# A table of volume per atom, formation energy and maximum zone-centre phonon frequency without LO shift for crystals that contain aluminium

Listed in the table are the volume per atom, formation energy and maximum zone-centre phonon frequency without LO shift of 7 crystals that contain aluminium, computed with MACE-MPA-0 using the MACE 0.3.16 code.

```
crystal         structure  volume per atom (Å³)  formation energy (eV/atom)  max. phonon at Γ, no LO shift (cm⁻¹)
ScAl2InO6           I-42m                   9.9                     -2.7273                                 839.8
BaAl2SnO6              R3                  11.8                     -2.5355                                 677.5
LiAl2Ir           Heusler                  13.7                     -0.7386                                 439.7
AlCu2Ag             F-43m                  14.1                     -0.0552                                 246.5
Al3CuAg               R3m                  15.7                     -0.0211                                 272.9
Ga3AlAs4             P3m1                  23.7                     -0.3863                                 332.2
Al3In3Bi2SbAs3         Cm                  30.3                     -0.0821                                 270.4
```

The maximum zone-centre phonon frequency without LO shift runs against the formation energy here. In most pairs of crystals, the one with the higher formation energy has the lower maximum zone-centre phonon frequency without LO shift. Al3CuAg and AlCu2Ag are an example that does not fit. Although the formation energy of Al3CuAg is higher (-0.0211 eV/atom, versus -0.0552 eV/atom for AlCu2Ag), its maximum zone-centre phonon frequency without LO shift is higher (272.9 cm⁻¹, versus 246.5 cm⁻¹). At one end of the range is ScAl2InO6, whose maximum zone-centre phonon frequency without LO shift is highest in the table at 839.8 cm⁻¹, and at the other end is AlCu2Ag, whose maximum zone-centre phonon frequency without LO shift is lowest, at 246.5 cm⁻¹.